Computed change in volume per atom, distance to the site's neighbours and substitution energy for a set of germanium-doped crystals

Using MACE at the MACE-MPA-0 level, the change in volume per atom, distance to the site's neighbours and substitution energy were computed for 8 germanium-doped crystals, and the table below reports them.

| crystal | crystal structure | defect | change in volume (%) | mean distance to neighbours (Å) | substitution energy (eV) |
|---|---|---|---|---|---|
| GaAlN2 | P3m1 | Ge-doped, cell of 48 atoms | 0.569 | 1.9170 | 2.93 |
| SrSiO3 | cubic perovskite | Ge-doped, cell of 40 atoms | 1.606 | 1.9205 | 2.67 |
| AlInP2 | P-4m2 | Ge-doped, cell of 32 atoms | 0.544 | 2.4278 | 1.65 |
| AlGa2As3 | P3m1 | Ge-doped, cell of 24 atoms | 0.781 | 2.4666 | 1.28 |
| Al2SbAs | P-4m2 | Ge-doped, cell of 32 atoms | 0.676 | 2.5124 | 1.22 |
| NbMoAs2 | P-3m1 | Ge-doped, cell of 32 atoms | 0.126 | 2.6258 | 0.34 |
| AlSb | wurtzite | Ge-doped, cell of 36 atoms | 0.025 | 2.7184 | 0.82 |
| TaNb3Al12 | P2/m | Ge-doped, cell of 32 atoms | -0.140 | 2.8025 | 0.39 |

- Among all entries, Ge-doped TaNb3Al12 shows the largest distance to the site's neighbours and Ge-doped GaAlN2 the smallest distance to the site's neighbours, with values of 2.8025 Å and 1.9170 Å respectively.
- Comparing the columns shows that a lower substitution energy mostly accompanies a larger distance to the site's neighbours, even if the pattern has exceptions.
- Not every pair fits the tendency. The distance to the site's neighbours of Ge-doped AlSb (2.7184 Å) is larger than that of Ge-doped NbMoAs2 (2.6258 Å), but the substitution energy of Ge-doped AlSb, 0.82 eV, is higher than the 0.34 eV found for Ge-doped NbMoAs2.

The workflow considers neutral defects only, with energies for atoms taken from or given to the pure elements.